Minimum optical phonon frequency and volume per atom for a set of crystals that contain oxygen

For this exercise we computed the minimum optical phonon frequency and volume per atom of 9 crystals that contain oxygen with PET-MAD-S 1.6, using UPET, and collected the results in the following table.

| crystal | structure | min. optical phonon at Γ (cm⁻¹) | volume per atom (Å³) |
|---|---|---|---|
| Mg4As2O9 | P-3c1 | 99 | 9.769 |
| RuWO4 | Cmmm | 128 | 10.887 |
| Ta2NbWO8 | Imm2 | 112 | 11.619 |
| VAlPb2O6 | Amm2 | 50 | 11.773 |
| CaZnO2 | P-4m2 | 192 | 13.011 |
| Li2AgSbO4 | P-6m2 | 20 | 13.156 |
| ReWMo2O12 | Imm2 | -92 | 13.867 |
| Nb2PbO6 | P-31m | -93 | 14.551 |
| CdO | P4_2/mnm | 32 | 16.925 |

Of all the crystals here, CaZnO2 has the highest minimum optical phonon frequency (192 cm⁻¹), while Nb2PbO6 has the lowest (-93 cm⁻¹). If you plot the minimum optical phonon frequency against the volume per atom, most points follow a falling trend, so a larger volume per atom usually means a lower minimum optical phonon frequency. Contrary to this tendency, CaZnO2 has a larger volume per atom than Mg4As2O9 (13.011 Å³ against 9.769 Å³), while its minimum optical phonon frequency is higher (192 cm⁻¹ against 99 cm⁻¹). Compare CaZnO2 and Li2AgSbO4: their volume per atom is almost the same (13.011 Å³ and 13.156 Å³), but their minimum optical phonon frequency clearly differs, 192 cm⁻¹ against 20 cm⁻¹. In the table of phonon frequencies, a negative entry is the usual way of writing an imaginary frequency, and whenever one appears it tells us that the structure is not stable in the form we gave it.